Point defects in crystals that contain tellurium: calculated defect formation energy, maximum shift of a host atom and maximum gap near the Fermi level

We report the defect formation energy, maximum shift of a host atom and maximum gap near the Fermi level of 14 point defects in crystals that contain tellurium. Each value was calculated with r2SCAN, as implemented in the unnamed plane-wave code.

| crystal | crystal structure | defect | defect formation energy (eV) | max. shift of a host atom (Å) | max. gap near the Fermi level (eV) |
|---|---|---|---|---|---|
| LaBiTeO2 | I4mm | Bi-on-La antisite, cell of 25 atoms | 5.777 | 0.056 | 1.14 |
| ZrHf2Te2S4 | – | Te-on-Hf antisite, sheet, cell of 36 atoms | 5.023 | 0.106 | 1.03 |
| Zn3TeO6 | R3 | Zn vacancy (site 3 of 3), cell of 39 atoms | 6.101 | 0.162 | 1.99 |
| Zn3CdHg3Te7 | R3m | Hg-on-Zn antisite (site 2 of 3), cell of 42 atoms | 0.636 | 0.181 | 0.26 |
| ZnCd5Te5S | P3m1 | S-on-Te antisite (site 2 of 5), cell of 36 atoms | −0.075 | 0.247 | 0.63 |
| Bi2Sb4Te9 | – | Te vacancy (site 8 of 9), sheet, cell of 29 atoms | 1.414 | 0.449 | 0.77 |
| MgZn6Te7 | R3m | Te-on-Zn antisite (site 6 of 6), cell of 42 atoms | 2.906 | 0.481 | 1.02 |
| Zn2Cd3TeSe4 | Imm2 | Se vacancy (next to 3 Cd and 1 Zn), cell of 29 atoms | 2.896 | 0.738 | 1.31 |
| Zn3TeSeS | P3m1 | S interstitial, cell of 37 atoms | 1.371 | 0.932 | 0.79 |
| Tl2HgSiTe4 | I-42m | Si vacancy, cell of 31 atoms | 1.964 | 0.932 | 0.81 |
| Ga2TeS2 | I4_1md | S vacancy, cell of 39 atoms | 2.609 | 1.048 | 1.85 |
| Zn4TeSe2S | I-42m | Ar interstitial, cell of 33 atoms | 3.903 | 1.235 | 1.34 |
| CdTe | wurtzite | Te interstitial, cell of 37 atoms | 2.853 | 1.522 | 0.83 |
| CdHgTeS | P-4m2 | Te vacancy (next to 4 Hg), cell of 31 atoms | 1.153 | 2.837 | 0.78 |

Where the defect formation energy is higher, the maximum gap near the Fermi level is usually larger too. Compared with the S vacancy in Ga2TeS2, the Te-on-Hf antisite in ZrHf2Te2S4 has a higher defect formation energy (5.023 eV against 2.609 eV) but a smaller maximum gap near the Fermi level (1.03 eV against 1.85 eV), contrary to the trend.

The 3 crystals that contain mercury have a mean maximum gap near the Fermi level of 0.62 eV, compared with 1.15 eV for the others. Values of the maximum gap near the Fermi level lie between 0.26 eV, for the Hg-on-Zn antisite in Zn3CdHg3Te7, and 1.99 eV, for the Zn vacancy in Zn3TeO6.